### Calculated band gap, electron affinity and ionisation energy for films that contain gallium

Below you will find band gap, electron affinity and ionisation energy of 13 films that contain gallium. The numbers come from PBE0@PBE calculations run in GPAW. The geometries were taken as relaxed with PBEsol, a different method from the one used for these results.

\begin{tabular}{lrrrrr}
\hline
crystal & crystal structure & film & band gap (eV) & electron affinity (eV) & ionisation energy (eV) \\
\hline
AlGaO3(10-11) & R-3 & 8.1 Å & 5.3 & 3.7 & 9.013 \\
Ga2O3(0001) & R-3c & 6.7 Å & 5.7 & 3.2 & 8.937 \\
GaPN2O(010) & Cm & 13.2 Å & 5.2 & 3.4 & 8.587 \\
GaInO3(0001) & R-3 & 9.4 Å & 4.2 & 3.8 & 8.057 \\
AlGa2N3(11-20) & P3m1 & 7.9 Å & 3.7 & 3.2 & 6.901 \\
AlGaInN3(100) & P2\_1 & 9.8 Å & 3.2 & 3.5 & 6.661 \\
GaIn2N3(110) & – & 11 Å, Ga at the surface & 1.5 & 5.1 & 6.603 \\
GaP(110) & – & 10 Å, P at the surface & 2.2 & 3.9 & 6.088 \\
Ga3As2P(11-20) & P3m1 & 3.9 Å & 3.1 & 3.0 & 6.080 \\
GaIn2As2P(010) & Cm & 4.2 Å & 3.0 & 3.0 & 5.970 \\
GaAlAs2(010) & Pmc2\_1 & 20.8 Å & 2.5 & 3.3 & 5.810 \\
AlGaIn3As5(010) & Cm & 6.3 Å & 1.5 & 4.2 & 5.712 \\
Ga3SbAs2(100) & Imm2 & 8.3 Å & 2.1 & 3.4 & 5.489 \\
\hline
\end{tabular}

In most cases a higher ionisation energy goes along with a larger band gap. GaIn2N3(110) goes against this: its ionisation energy is higher than that of GaAlAs2(010) (6.603 eV against 5.810 eV), yet its band gap is smaller (1.5 eV against 2.5 eV). Of all the crystals listed, AlGaO3(10-11) has the highest ionisation energy (9.013 eV) and Ga3SbAs2(100) the lowest (5.489 eV).